Here we collect 6 films with (100) faces that contain antimony and their work function and density of states near the Fermi level. Every value was calculated with PBE, using PySCF 2.15.1. The structures used here come from an earlier relaxation with PBEsol.

```
crystal         crystal structure                    film  work function (eV)  DOS within 0.2 eV of the Fermi level (states/eV per atom)
Ag3Sb(100)                   Pmmn                   4.8 Å               4.297                                                       0.19
In3Bi2Sb(100)                   –  8 Å, Bi at the surface               4.365                                                       0.50
InSb(100)                       –  8 Å, Sb at the surface               4.417                                                       0.46
In3SbAs2(100)                   –  8 Å, As at the surface               4.281                                                       0.50
In3SbP2(100)                    –   8 Å, P at the surface               4.463                                                       0.63
La2Sb2PTe(100)                  –   9 Å, P at the surface               4.274                                                       0.57
```

In3SbP2(100) comes out with the highest density of states near the Fermi level, at 0.63 states/eV per atom, while Ag3Sb(100) has the lowest density of states near the Fermi level, at 0.19 states/eV per atom. There is no clear pattern linking the density of states near the Fermi level to the work function in this table.